This table holds calculated effective electron mass, volume per atom and formation energy for 10 crystals that contain lead. I ran the calculations in GPAW 26.7.0 at the LDA level.

```
crystal        structure  electron mass (mₑ)  volume per atom (Å³)  formation energy (eV/atom)
BaMo2PbO8            I-4               1.188                  14.8                     −2.4934
BaW2PbO8             I-4               1.050                  14.9                     −2.5919
Mg3PbO4             I4mm               0.930                  16.2                     −2.1985
Zr3HfPb4S12           Pm               0.691                  22.2                     −1.2725
BaZr2PbO6             Cm               0.603                  14.1                     −3.2393
Pb4ICl7               Pm               0.562                  25.2                     −1.2831
CdSnPbCl6           P312               0.362                  26.5                     −1.1869
ZrSnPb2O6           P4mm               0.332                  13.5                     −2.2639
K2Pb2Se5            C2/c               0.172                  27.0                     −0.6206
Cd2Hg3PbSe3S3       P31m               0.063                  27.2                     −0.3774
```

In most pairs of crystals, the one with the higher formation energy also has the larger volume per atom. One deviation concerns ZrSnPb2O6 and BaW2PbO8: with −2.2639 eV/atom against −2.5919 eV/atom, ZrSnPb2O6 has the higher formation energy, yet its volume per atom, 13.5 Å³, is smaller than the 14.9 Å³ of BaW2PbO8. In this table the largest volume per atom belongs to Cd2Hg3PbSe3S3, with 27.2 Å³, and the smallest volume per atom to ZrSnPb2O6, with 13.5 Å³. I split the table into the 5 crystals that contain oxygen and the others. The mean volume per atom is 14.7 Å³ for the first group and 25.6 Å³ for the second.